**Table of minimum optical phonon frequency and volume per atom for crystals of space group R-3m that contain fluorine**

Calculated minimum optical phonon frequency and volume per atom are given here for 7 crystals of space group R-3m that contain fluorine. The method is SevenNet-0, and the program is SevenNet. The mean atomic mass is taken from the formula, not from the calculations.

```
crystal	mean atomic mass (u)	min. optical phonon at Γ (cm⁻¹)	volume per atom (Å³)
CuBiF4	58	-74	14.75
CuSbF4	44	-131	13.82
CaReF6	43	-71	13.32
InCuF4	42	52	12.77
AgHF2	37	105	14.48
CuAsF4	36	-262	12.52
GaCuF4	35	-71	11.31
```

- Where the volume per atom is larger, the mean atomic mass is usually higher too.
- One exception is AgHF2. Its volume per atom of 14.48 Å³ exceeds the 13.32 Å³ of CaReF6. Its mean atomic mass, 37 u, is nevertheless lower than the 43 u of CaReF6.
- At 14.75 Å³, CuBiF4 has the largest volume per atom in the table. At the other end stands GaCuF4, with 11.31 Å³.

The table gives imaginary phonon frequencies with a negative sign. Any such entry indicates that this form of the structure is unstable.